You'll find 9 films that contain nickel listed below together with their work function, mean nearest-neighbour distance and density of states near the Fermi level, each calculated with PBE using VASP.

<table>
<tr><th>crystal</th><th>crystal structure</th><th>film</th><th>work function (eV)</th><th>mean nearest-neighbour distance (Å)</th><th>DOS within 0.2 eV of the Fermi level (states/eV per atom)</th></tr>
<tr><td>NiSi2(111)</td><td>fluorite</td><td>6.3 Å</td><td>4.6</td><td>2.33</td><td>0.465</td></tr>
<tr><td>FeCo2Ni2(110)</td><td>I4/mmm</td><td>5.3 Å</td><td>4.7</td><td>2.44</td><td>1.412</td></tr>
<tr><td>Ta2Ni(101)</td><td>I4/mcm</td><td>5.7 Å</td><td>4.2</td><td>2.54</td><td>1.183</td></tr>
<tr><td>MnNi(110)</td><td>P4/mmm</td><td>6.1 Å</td><td>4.5</td><td>2.48</td><td>0.750</td></tr>
<tr><td>Ni3Mo(100)</td><td>Pmmn</td><td>4.2 Å</td><td>5.0</td><td>2.42</td><td>0.893</td></tr>
<tr><td>BeAlNi3Si(010)</td><td>–</td><td>12 Å, Si at the surface</td><td>5.0</td><td>2.34</td><td>0.480</td></tr>
<tr><td>Zr2Ni(101)</td><td>I4/mcm</td><td>10.2 Å</td><td>3.5</td><td>2.64</td><td>1.196</td></tr>
<tr><td>CoNi2Si6(100)</td><td>Immm</td><td>3.8 Å</td><td>4.6</td><td>2.31</td><td>0.346</td></tr>
<tr><td>ZrNi(010)</td><td>Cmcm</td><td>20.0 Å</td><td>3.6</td><td>2.65</td><td>0.870</td></tr>
</table>

If you compare two crystals, the one with the larger mean nearest-neighbour distance usually has the higher density of states near the Fermi level as well. There are exceptions, such as ZrNi(010) compared with FeCo2Ni2(110). The mean nearest-neighbour distance is larger for ZrNi(010), at 2.65 Å rather than 2.44 Å, and yet the density of states near the Fermi level is lower, at 0.870 states/eV per atom rather than 1.412 states/eV per atom. The same happens with MnNi(110) and Ni3Mo(100). MnNi(110) has the larger mean nearest-neighbour distance, at 2.48 Å compared with 2.42 Å, and yet its density of states near the Fermi level is lower, at 0.750 states/eV per atom compared with 0.893 states/eV per atom for Ni3Mo(100). FeCo2Ni2(110) has the highest density of states near the Fermi level in the table, at 1.412 states/eV per atom, and CoNi2Si6(100) the lowest, at 0.346 states/eV per atom.